## Electron affinity and minimum direct gap across films with (11-20) faces that contain oxygen

I ran 9 films with (11-20) faces that contain oxygen through VASP at the PBEsol level. The table gives their electron affinity and minimum direct gap.

| crystal | crystal structure | film | electron affinity (eV) | minimum direct gap (eV) |
|---|---|---|---|---|
| SrAs2O6(11-20) | P-31m | 9.8 Å | 4.7 | 2.67 |
| MgZnCdO3(11-20) | P3m1 | 7.7 Å | 4.3 | 1.02 |
| Y6Sc3Al3S4O14(11-20) | – | 8 Å, S at the surface | 4.1 | 3.11 |
| HfZnO3(11-20) | R3c | 5.3 Å | 3.9 | 2.81 |
| ZnSiO3(11-20) | R3m | 6.3 Å | 3.8 | 2.86 |
| K2SeBr2O5(11-20) | – | 12 Å, Se at the surface | 3.6 | 2.35 |
| KCaCO3F(11-20) | P-6m2 | 10.2 Å | 1.7 | 4.14 |
| SrCa3O4(11-20) | R-3m | 6.9 Å | 1.3 | 2.27 |
| SrCaO2(11-20) | P-6m2 | 3.4 Å | 1.1 | 0.89 |

For electron affinity, SrAs2O6(11-20) is at the top with 4.7 eV. SrCaO2(11-20) is at the bottom with 1.1 eV. I see no clear link between minimum direct gap and electron affinity in this table. Group the crystals by whether they contain calcium. The 3 that do have a mean electron affinity of 1.4 eV. The others come to 4.1 eV.